Table of density of states near the Fermi level and substitution energy for cobalt-doped crystals

Listed below are 11 cobalt-doped crystals with their density of states near the Fermi level and substitution energy, calculated in Quantum ESPRESSO 7.5 at the PBE level.

\begin{tabular}{lrrrr}
\hline
crystal & crystal structure & defect & DOS within 0.4 eV of the Fermi level (states/eV per atom) & substitution energy (eV) \\
\hline
BaYCu2O5 & P4/mmm & Co-doped, cell of 36 atoms & 0.4 & -1.38 \\
AlNiAg & I4mm & Co-doped, cell of 27 atoms & 0.4 & 0.57 \\
CdPd5Se & P4/mmm & Co-doped, cell of 28 atoms & 0.6 & 1.84 \\
Pd2Ir & CdI2 type & Co-doped, cell of 27 atoms & 1.5 & -0.05 \\
FeNiB2 & Amm2 & Co-doped, cell of 24 atoms & 0.5 & -0.25 \\
YNi2 & cubic Laves & Co-doped, cell of 24 atoms & 0.8 & 0.50 \\
NiPtSiGe & Pm & Co-doped, cell of 32 atoms & 0.3 & 0.54 \\
NiSi2 & fluorite & Co-doped, cell of 24 atoms & 0.3 & -0.63 \\
MnB2 & P6/mmm & Co-doped, cell of 24 atoms & 0.4 & 1.22 \\
Pt3IrSi4 & Pm & Co-doped, cell of 32 atoms & 0.2 & 0.42 \\
Al3NiCu & P3m1 & Co-doped, cell of 30 atoms & 0.2 & 0.03 \\
\hline
\end{tabular}

Within this table, knowing the density of states near the Fermi level of a crystal does not indicate its substitution energy. Of all entries, Co-doped CdPd5Se has the highest substitution energy (1.84 eV) and Co-doped BaYCu2O5 the lowest substitution energy (−1.38 eV).